### Crystals that contain gallium compared by minimum direct gaps

Using GPAW 26.7.0 at the rSCAN level, we have calculated the minimum direct gaps of 13 crystals that contain gallium, and the table below sets them side by side. The starting point for these calculations was a set of structures already relaxed with PBE. Only the mean atomic mass stands apart from the calculated values, because it is determined by the formula.

```
crystal,mean atomic mass (u),minimum direct gap (eV)
AlGa3Sb4 (P3m1),90,0.3
GaAs (zinc blende),72,0.5
Ga3As2P (P3m1),65,1.0
GaInP2 (P3m1),62,0.9
AgGaS2 (R3m),60,1.2
Al2GaAs3 (P3m1),58,1.4
GaInCu2S4 (I-4),55,0.6
GaSbN2 (P3m1),55,0.8
ScGaIn2N4 (P3m1),50,1.2
Na2LiGa3Se3S3 (P31m),50,1.8
AlGa6InN8 (P-42m),42,1.9
Al2GaInN4 (P-42m),37,2.3
ScGaN2 (P3m1),36,2.6
```

The table suggests that the minimum direct gap generally runs against the mean atomic mass: crystals whose mean atomic mass is higher mostly have a minimum direct gap that is smaller. Looking closely, Ga3As2P and GaInCu2S4 do not fit the pattern. The mean atomic mass is 65 u for Ga3As2P and 55 u for GaInCu2S4, while the minimum direct gap is 1.0 eV for Ga3As2P and 0.6 eV for GaInCu2S4, so the minimum direct gap of Ga3As2P is larger. The minimum direct gap ranges from 0.3 eV for AlGa3Sb4 up to 2.6 eV for ScGaN2. If we separate out the 5 crystals that contain nitrogen, their mean minimum direct gap comes to 1.8 eV, compared with 1.0 eV for the others.